Results for crystals that contain scandium: effective hole mass and band gap

The table below lists the effective hole mass and band gap of 8 crystals that contain scandium, calculated with LDA in GPAW. Structural relaxation was carried out separately, using PBEsol, before the properties were calculated.

| crystal | hole mass (mₑ) | band gap (eV) |
|---|---|---|
| RbMg4ScAs4 (P2/m) | 0.201 | 0.349 |
| ScInN2 (P3m1) | 0.539 | 1.198 |
| ScAuO2 (P6_3/mmc) | 0.606 | 1.854 |
| ScAgO2 (P6_3/mmc) | 1.393 | 2.229 |
| ScAlN2 (P-4m2) | 1.846 | 2.044 |
| ScTaO4 (Cmmm) | 2.079 | 2.483 |
| ScAlGa2O6 (Cm) | 2.526 | 3.326 |
| Sc3InO6 (Cm) | 3.299 | 3.485 |

The effective hole mass and the band gap broadly move together: crystals with a larger effective hole mass mostly show a larger band gap. ScAlN2 and ScAgO2 go against this tendency. ScAlN2 has the larger effective hole mass (1.846 mₑ against 1.393 mₑ), yet its band gap is smaller (2.044 eV against 2.229 eV).

The mean band gap is 2.675 eV among the 5 crystals that contain oxygen and 1.197 eV among the rest. In terms of band gap, the extremes are Sc3InO6 (3.485 eV) and RbMg4ScAs4 (0.349 eV).

Calculations with LDA generally give band gaps that are smaller than measured.